I computed work function and mean nearest-neighbour distance for 12 films with (101) faces with PBE, using GPAW 26.7.0. The results are in the table.

```
crystal        crystal structure    film  work function (eV)  mean nearest-neighbour distance (Å)
In(101)                   I4/mmm  16.6 Å                 3.8                                 3.34
RhPb2(101)                I4/mcm   6.7 Å                 4.0                                 2.78
CrSb2(101)                I4/mcm   4.3 Å                 4.0                                 2.92
Sn(101)                 I4_1/amd  17.0 Å                 4.0                                 2.99
Ta2Si(101)                I4/mcm   3.9 Å                 4.2                                 2.60
Ta2Co(101)                I4/mcm   9.7 Å                 4.3                                 2.52
LaCo2Ge2(101)             I4/mmm  11.4 Å                 4.4                                 2.43
PdSi(101)                 P4/nmm  11.3 Å                 4.7                                 2.45
WGe2(101)                 I4/mmm   9.3 Å                 4.7                                 2.66
TlCu2Te2(101)             I4/mmm  11.7 Å                 4.9                                 2.73
Ni2B(101)                 I4/mcm   4.9 Å                 5.0                                 2.05
CuO(101)                P4_2/mmc  10.3 Å                 5.4                                 1.91
```

Where the mean nearest-neighbour distance is larger, the work function is mostly smaller. Compare TlCu2Te2(101) and Ta2Co(101). The mean nearest-neighbour distance of TlCu2Te2(101) is larger (2.73 Å against 2.52 Å), but its work function, 4.9 eV, is larger than that of Ta2Co(101), 4.3 eV. In(101) has the largest mean nearest-neighbour distance in the table, 3.34 Å. CuO(101) has the smallest, 1.91 Å.